**Calculated volume per atom and lattice parameter c for crystals of space group Cmc2_1 that contain arsenic**

Each row is one of 7 crystals of space group Cmc2_1 that contain arsenic. The columns give the volume per atom and lattice parameter c. These are calculated values, obtained with GFN1-xTB in tblite 0.8.0.

```
crystal   volume per atom (Å³)   c (Å)
In3As2P                   27.5  7.0394
In3AsP2                   27.0  7.0015
Ga4SbAs3                  25.3  6.8075
Ga2InAs3                  24.3  6.7544
Al2GaAs3                  22.4  6.5655
Al3As2P                   21.5  6.4614
B3As2N                    10.4  5.0798
```

The order by volume per atom and the order by lattice parameter c are identical in this table. In3As2P has the largest lattice parameter c in the table, 7.0394 Å. B3As2N has the smallest lattice parameter c, 5.0798 Å.